The table lists the density of states near the Fermi level and maximum atomic spin moment of 10 single layers, calculated with PBEsol in FLEUR MaX-R8.1.

| crystal | DOS within 0.2 eV of the Fermi level (states/eV per atom) | max. spin moment of an atom (μB) |
|---|---|---|
| VWSe4 | 0.601 | 0.0 |
| TiTaSe2S2 | 0.742 | 0.1 |
| HfTiMoS6 | 0.629 | 0.3 |
| ZrVS4 | 0.538 | 0.8 |
| TiVTe4 | 0.611 | 1.1 |
| Fe2PCl | 0.755 | 2.1 |
| CrS2 | 0.937 | 2.1 |
| CoICl | 1.793 | 2.2 |
| CrSe2 | 0.847 | 2.3 |
| CoPd5Cl2 | 1.174 | 2.3 |

A larger maximum atomic spin moment is, in most cases, accompanied by a higher density of states near the Fermi level. ZrVS4 departs from this trend. Its maximum atomic spin moment is larger than that of TiTaSe2S2 (0.8 μB against 0.1 μB), yet its density of states near the Fermi level is lower (0.538 states/eV per atom against 0.742 states/eV per atom). CoICl has the highest density of states near the Fermi level in the table, and ZrVS4 has the lowest density of states near the Fermi level.